My calculations with LDA in VASP 6.6.1 gave the maximum zone-centre phonon frequency without LO shift and Debye temperature of the 9 crystals that contain titanium shown in the table.

\begin{tabular}{lrrr}
\hline
crystal & structure & max. phonon at Γ, no LO shift (cm⁻¹) & elastic Debye temperature (K) \\
\hline
TiBiO3 & cubic perovskite & 577 & 351.94 \\
TiWO4 & I-4m2 & 682 & 586.50 \\
TiAlNi2 & Heusler & 336 & 485.92 \\
TiGeO3 & cubic perovskite & 607 & 641.74 \\
TiSiC2 & P-4m2 & 819 & 669.18 \\
TiSi3C4 & P3m1 & 864 & 813.04 \\
TiTaW2 & Cmm2 & 229 & 297.34 \\
TiRu & CsCl type & 233 & 503.13 \\
BaSrHfTiO6 & Pmm2 & 817 & 533.55 \\
\hline
\end{tabular}

Of all the crystals in the table, TiSi3C4 has the highest maximum zone-centre phonon frequency without LO shift (864 cm⁻¹) and TiTaW2 the lowest (229 cm⁻¹). There is a rough trend in the table. The crystals with a higher maximum zone-centre phonon frequency without LO shift usually also have a higher Debye temperature. An example that breaks the pattern is TiBiO3 compared with TiRu. Its maximum zone-centre phonon frequency without LO shift (577 cm⁻¹) is higher than that of TiRu (233 cm⁻¹), and still its Debye temperature (351.94 K) is lower than the 503.13 K of TiRu. A further exception in my data is BaSrHfTiO6 compared with TiGeO3. Although the maximum zone-centre phonon frequency without LO shift of BaSrHfTiO6 is higher (817 cm⁻¹, against 607 cm⁻¹ for TiGeO3), its Debye temperature is lower, at 533.55 K compared with 641.74 K.